### Density and mean nearest-neighbour distance of crystals of space group Pmmn that contain oxygen

The table lists density and mean nearest-neighbour distance for 10 crystals of space group Pmmn that contain oxygen, calculated at the PET-OMAD-S level with UPET. Unlike the other columns, the mean atomic mass is fixed by the formula alone.

| crystal | mean atomic mass (u) | density (g/cm³) | mean nearest-neighbour distance (Å) |
|---|---|---|---|
| CaMgO2 | 24 | 3.5 | 2.1738 |
| CaZnO2 | 34 | 5.0 | 2.1616 |
| MgCdO2 | 42 | 6.2 | 2.1466 |
| MgHgO2 | 64 | 8.8 | 2.1065 |
| ZrHfO4 | 56 | 8.4 | 2.0605 |
| HfNbO4 | 56 | 8.8 | 2.0499 |
| Ta2O5 | 63 | 7.6 | 1.9349 |
| Ag2GeO3 | 56 | 6.9 | 1.9114 |
| Nb2O5 | 38 | 4.5 | 1.8627 |
| V2O5 | 26 | 3.4 | 1.6885 |

Crystals with a higher mean atomic mass mostly have a higher density as well. One departure: Ta2O5 exceeds HfNbO4 in mean atomic mass (63 u against 56 u), while its density of 7.6 g/cm³ is lower than the 8.8 g/cm³ of HfNbO4.

Ta2O5 is less dense than HfNbO4 despite its heavier atoms, because they take up more room (13.78 Å³ against 10.55 Å³ per atom). With only one element changing down its group, the density climbs throughout: V2O5 3.4 g/cm³, Nb2O5 4.5 g/cm³, Ta2O5 7.6 g/cm³.